For 14 crystals that contain silicon, the table gives minimum direct gap and volume per atom as calculated with rSCAN in VASP.

```json
[
  {"crystal": "SiCO4 (P2_1)", "minimum direct gap (eV)": 7.4, "volume per atom (Å³)": 10.525},
  {"crystal": "SiO2 (P3_221)", "minimum direct gap (eV)": 6.9, "volume per atom (Å³)": 12.592},
  {"crystal": "SiN2 (Pa-3)", "minimum direct gap (eV)": 6.4, "volume per atom (Å³)": 7.264},
  {"crystal": "HfSi2O6 (C222)", "minimum direct gap (eV)": 5.8, "volume per atom (Å³)": 16.744},
  {"crystal": "SiGeO4 (P2_1)", "minimum direct gap (eV)": 5.2, "volume per atom (Å³)": 15.332},
  {"crystal": "Si3N4 (I-43d)", "minimum direct gap (eV)": 4.9, "volume per atom (Å³)": 9.507},
  {"crystal": "TiSiO4 (I-4)", "minimum direct gap (eV)": 4.7, "volume per atom (Å³)": 20.465},
  {"crystal": "SiC3 (P-4m2)", "minimum direct gap (eV)": 2.2, "volume per atom (Å³)": 7.958},
  {"crystal": "VCoSi (half-Heusler)", "minimum direct gap (eV)": 1.3, "volume per atom (Å³)": 12.953},
  {"crystal": "Si7Ge (Pmm2)", "minimum direct gap (eV)": 0.9, "volume per atom (Å³)": 20.390},
  {"crystal": "SiGe (Imm2)", "minimum direct gap (eV)": 0.6, "volume per atom (Å³)": 21.420},
  {"crystal": "Si7Sn (Pmm2)", "minimum direct gap (eV)": 0.6, "volume per atom (Å³)": 21.663},
  {"crystal": "SiGe7 (Cm)", "minimum direct gap (eV)": 0.5, "volume per atom (Å³)": 22.577},
  {"crystal": "SiGe2Sn (P-4m2)", "minimum direct gap (eV)": 0.3, "volume per atom (Å³)": 24.872}
]
```

Crystals with a larger minimum direct gap mostly have a smaller volume per atom, though not without exceptions. HfSi2O6 runs against this: its minimum direct gap is larger than that of SiC3 (5.8 eV against 2.2 eV), yet its volume per atom, 16.744 Å³, is larger than the 7.958 Å³ of SiC3. A mean volume per atom of 20.918 Å³ belongs to the 5 crystals that contain germanium. For the remaining crystals it is 13.297 Å³.